Density of states near the Fermi level and change in volume per atom of point defects in crystals that contain barium

What follows are the calculated density of states near the Fermi level and change in volume per atom of 12 point defects in crystals that contain barium. The method was PBEsol, and the program was Quantum ESPRESSO.

```
crystal     crystal structure                                         defect  DOS within 0.4 eV of the Fermi level (states/eV per atom)  change in volume (%)
BaFe2As2               I4/mmm                      P-doped, cell of 25 atoms                                                       0.73                -0.943
BaRh2As2               I4/mmm                     Sr-doped, cell of 25 atoms                                                       0.64                -1.171
BaSi2                  P6/mmm                      Y-doped, cell of 36 atoms                                                       0.52                -1.921
Ba5Al5Pb                P-6m2                     In-doped, cell of 33 atoms                                                       0.50                 0.676
BaAlSi                  P-6m2                     La-doped, cell of 24 atoms                                                       0.49                -2.631
Ba2LiOsO6               Fm-3m                                        4.17% S                                                       0.49                 3.284
Ba3ZnRu2O9              P-3m1                     Re-doped, cell of 30 atoms                                                       0.48                 0.827
BaAl9Fe2               P6/mmm                                       16.7% Au                                                       0.43                 2.160
BaMoO3                   Cmmm  25% Sc, +2% biaxial strain in the (110) plane                                                       0.28                 1.196
Ba2NbFeO6              P4/mmm                                       12.5% La                                                       0.23                -0.367
KBa2Nb3O9               P-3m1                                        11.1% W                                                       0.21                -0.455
Ba2CuHgO4              P4/mmm                      Y-doped, cell of 32 atoms                                                       0.16                -2.836
```

The change in volume per atom and the density of states near the Fermi level do not follow each other in any obvious way.